What follows is a table of 10 crystals of space group R3m that contain antimony together with their density and density of states near the Fermi level. The values are not measured but calculated, using LDA as implemented in VASP 6.6.1.

\begin{tabular}{lrr}
\hline
crystal & density (g/cm³) & DOS within 0.2 eV of the Fermi level (states/eV per atom) \\
\hline
InBSb2 & 6.13 & 0.21 \\
CuSnSb2 & 6.28 & 0.36 \\
InBSbAs & 6.56 & 0.37 \\
GaInSbAs & 5.69 & 0.11 \\
AlInSbP & 4.62 & 0.08 \\
NiSnSb2 & 6.48 & 0.61 \\
GeBiSbSe4 & 7.22 & 0.37 \\
Li2Zn2AlSb & 4.62 & 0.27 \\
Al3Sb2As5 & 4.55 & 0.27 \\
GaBSb2 & 5.98 & 0.06 \\
\hline
\end{tabular}

- Among these crystals the density is highest for GeBiSbSe4, at 7.22 g/cm³, and lowest for Al3Sb2As5, at 4.55 g/cm³.
- A tendency can be seen between the two properties, in that a higher density of states near the Fermi level usually comes with a higher density.
- Compare Al3Sb2As5 and GaBSb2. Although the density of states near the Fermi level of Al3Sb2As5 is higher (0.27 states/eV per atom against 0.06 states/eV per atom), its density (4.55 g/cm³) is lower than the 5.98 g/cm³ of GaBSb2.